Calculated maximum shift of a host atom, defect formation energy and outward shift of the neighbours for point defects in crystals that contain germanium

This entry records maximum shift of a host atom, defect formation energy and outward shift of the neighbours of 10 point defects in crystals that contain germanium. The values were calculated with PET-MAD-S 1.6, using UPET 0.3.1.

| crystal | crystal structure | defect | max. shift of a host atom (Å) | defect formation energy (eV) | mean outward shift of neighbours (Å) |
|---|---|---|---|---|---|
| Ge3SnTe3Se | P1 | Sn-on-Ge antisite (site 1 of 3), −1% biaxial strain in the (001) plane, cell of 32 atoms | 0.12 | −0.370 | 0.078 |
| SiGe2Sn | R3m | Ge-on-Si antisite, cell of 28 atoms | 0.06 | −0.124 | 0.057 |
| GeSn | zinc blende | Sn-on-Ge antisite, cell of 32 atoms | 0.13 | 0.151 | 0.125 |
| GeP3 | R-3m | Ge-on-P antisite, cell of 32 atoms | 0.08 | 0.421 | 0.057 |
| ZnGeSb2 | I-42d | Zn vacancy, cell of 31 atoms | 0.27 | 1.451 | −0.264 |
| LiGeB4 | Pmmm | B vacancy (site 2 of 2), cell of 23 atoms | 0.23 | 1.532 | 0.191 |
| PdPt5Si5Ge | P4mm | Pt vacancy (site 5 of 5), cell of 47 atoms | 0.22 | 1.737 | −0.025 |
| Hf2Ge | I4/mcm | Hf vacancy, cell of 23 atoms | 0.15 | 2.172 | −0.011 |
| Si5Ge6Sn | Pm | Si vacancy (site 2 of 5), cell of 23 atoms | 0.41 | 2.715 | −0.219 |
| Ti3Co3SiGe2 | P-6 | Ge vacancy (next to 3 Co and 6 Ti), cell of 26 atoms | 0.24 | 2.906 | −0.142 |

On the whole, a higher defect formation energy went with a larger maximum shift of a host atom in this table. Against this tendency, the Hf vacancy in Hf2Ge had a higher defect formation energy than the Zn vacancy in ZnGeSb2 (2.172 eV and 1.451 eV) but a smaller maximum shift of a host atom (0.15 Å and 0.27 Å). At the top of the range in defect formation energy stood the Ge vacancy in Ti3Co3SiGe2 with 2.906 eV, and at the bottom the Sn-on-Ge antisite in Ge3SnTe3Se with −0.370 eV. Averaged over the 4 crystals that contain tin, the defect formation energy was 0.593 eV. For the rest it was 1.703 eV.

The defects are neutral, and their energies are for atoms exchanged with the pure elements.